**Maximum zone-centre phonon frequency without LO shift, Poisson's ratio and formation energy calculated for crystals of space group Cc**

For 17 crystals of space group Cc, the maximum zone-centre phonon frequency without LO shift, Poisson's ratio and formation energy were computed at the MACE-MPA-0 level with MACE. The results are collected in the table.

| crystal | max. phonon at Γ, no LO shift (cm⁻¹) | Poisson's ratio | formation energy (eV/atom) |
|---|---|---|---|
| SnSiO4 | 1032.63 | 0.222 | −2.2051 |
| SiSnN2O | 903.47 | 0.240 | −0.9954 |
| Ge2PNO | 618.05 | 0.243 | −0.4306 |
| NbSbO5 | 881.16 | 0.249 | −2.0790 |
| Mg2SiSnO6 | 925.77 | 0.257 | −2.5000 |
| Na4GeO3 | 557.62 | 0.274 | −1.5356 |
| GeSe4C | 477.27 | 0.277 | 0.2711 |
| Mg2HfSiO6 | 934.83 | 0.287 | −3.0644 |
| BaGa2O4 | 739.53 | 0.301 | −2.3733 |
| Ti2N2O | 743.29 | 0.303 | −1.9190 |
| ZrTiN2O | 736.62 | 0.308 | −2.0169 |
| ScInO3 | 634.54 | 0.309 | −2.6035 |
| TiSiN2O | 814.79 | 0.317 | −1.7406 |
| MgAgAsS3 | 359.76 | 0.326 | −0.5293 |
| ZrSiN2O | 833.46 | 0.355 | −1.7749 |
| MnAgAsS3 | 349.99 | 0.356 | −0.2683 |
| Ag2PbTe3 | 134.69 | 0.442 | −0.1005 |

The maximum zone-centre phonon frequency without LO shift ranges from 134.69 cm⁻¹ for Ag2PbTe3 to 1032.63 cm⁻¹ for SnSiO4. The formation energy is mostly lower where the maximum zone-centre phonon frequency without LO shift is higher. An exception is formed by SiSnN2O and ScInO3: the maximum zone-centre phonon frequency without LO shift of SiSnN2O (903.47 cm⁻¹) is higher than that of ScInO3 (634.54 cm⁻¹), yet its formation energy (−0.9954 eV/atom) is higher than that of ScInO3 (−2.6035 eV/atom). When the 3 crystals that contain silver are taken separately, their mean maximum zone-centre phonon frequency without LO shift is 281.48 cm⁻¹, against 773.79 cm⁻¹ for all others. It cannot be concluded from calculations of this kind that all of these crystals can be made. Some exist only on paper.